### Young's modulus, effective electron mass and bulk modulus of crystals of three elements

We tabulate the Young's modulus, effective electron mass and bulk modulus for 10 crystals of three elements. Every entry was calculated. The method is LDA, and the program is Quantum ESPRESSO.

| crystal | structure | Young's modulus (GPa) | electron mass (mₑ) | bulk modulus (GPa) |
|---|---|---|---|---|
| Cs3KCl4 | Im-3m | 36.31 | 0.44 | 25.5 |
| Li4I3Br | Pm-3m | 43.80 | 0.32 | 27.2 |
| LiSbTe2 | R-3m | 58.85 | 0.15 | 38.6 |
| Ca2SeS | P4/mmm | 101.33 | 0.37 | 62.1 |
| Ca4Se3O | Pm-3m | 104.58 | 0.36 | 63.7 |
| Ba3CdF8 | Pm-3m | 71.66 | 0.51 | 81.8 |
| Al4AsP3 | R3m | 116.83 | 0.31 | 86.2 |
| ScInN2 | P-4m2 | 122.73 | 0.28 | 151.2 |
| ZrCdO3 | R-3 | 132.53 | 0.53 | 163.6 |
| GaInO3 | P6_3/mmc | 214.07 | 0.21 | 203.8 |

- The Young's modulus mostly grows with the bulk modulus. A few crystals may break this pattern.
- An exception: Ba3CdF8 has a bulk modulus of 81.8 GPa, above the 62.1 GPa of Ca2SeS. Its Young's modulus, 71.66 GPa, is lower than the 101.33 GPa of Ca2SeS.
- The highest Young's modulus belongs to GaInO3, with 214.07 GPa. The lowest belongs to Cs3KCl4, with 36.31 GPa.